Below are 11 crystals that contain gallium with their minimum direct gaps, as calculated using Quantum ESPRESSO with PBE+D3(BJ). The crystal structures had been relaxed with PBEsol before these calculations. Mean atomic mass in the table comes from the chemical formula, not from the calculations.

```
crystal            mean atomic mass (u)  minimum direct gap (eV)
GaInP2 (R3m)                      61.62                     0.74
GaAlP2 (R3m)                      39.66                     1.99
Ga3In2P5 (C2)                     59.37                     1.29
AlGaO3 (C2/m)                     28.94                     3.63
AlGaIn2Se6 (Cm)                   80.02                     0.87
GaP (zinc blende)                 50.35                     1.89
GaAlAs2 (P3m1)                    61.64                     0.99
Al6GaP7 (R3m)                     32.03                     2.20
Ga2CuAgSe4 (I-4)                  78.34                     0.18
Ga2In2AsP3 (R3m)                  67.12                     0.15
Ga2CdS4 (I-4)                     54.30                     2.28
```

Minimum direct gap ranges from 0.15 eV for Ga2In2AsP3 up to 3.63 eV for AlGaO3. Mean atomic mass and minimum direct gap tend to move in opposite directions here, with some exceptions. One exception: AlGaIn2Se6 has the higher mean atomic mass (80.02 u against 67.12 u for Ga2In2AsP3), yet its minimum direct gap (0.87 eV) is larger than that of Ga2In2AsP3 (0.15 eV). The 4 crystals that contain indium have a mean minimum direct gap of 0.76 eV. The others average 1.88 eV.